### Calculated density, formation energy and volume per atom for crystals that contain oxygen

The table below lists the density, formation energy and volume per atom of 13 crystals that contain oxygen. All values were calculated with SevenNet-0 in SevenNet 0.13.0.

```
crystal     structure  density (g/cm³)  formation energy (eV/atom)  volume per atom (Å³)
Mg2SO          P4/mmm              2.8                     -1.7011                 14.23
Si4GeSnO12       C222              2.9                     -2.3680                 15.69
Y2Si2O7        P2_1/c              3.9                     -3.2636                 13.30
NaTiAgO3         C2/c              4.6                     -1.9505                 13.75
Ba3BPO7        P6_3mc              4.6                     -2.8745                 16.84
MgZn3O4        Pmc2_1              4.8                     -1.7717                 12.37
BaSrZr2O6         R3m              5.5                     -3.2450                 15.15
Sr2ZrSnO6        C2/m              5.7                     -2.7831                 14.08
Li6TaNb2O6      P-31m              6.0                     -1.7659                  9.30
InAgO           P-42m              6.3                     -0.3574                 20.91
Ag3AsO3           R3c              7.3                     -0.5568                 14.53
MgTa2O6      P4_2/mnm              7.6                     -2.9026                 11.73
Nb3SnPb2O9      P-3m1              7.6                     -1.9196                 13.88
```

InAgO has the highest formation energy in the table (-0.3574 eV/atom), while the lowest formation energy belongs to Y2Si2O7 (-3.2636 eV/atom). The density and the formation energy do not seem to be related in any clear way for these crystals.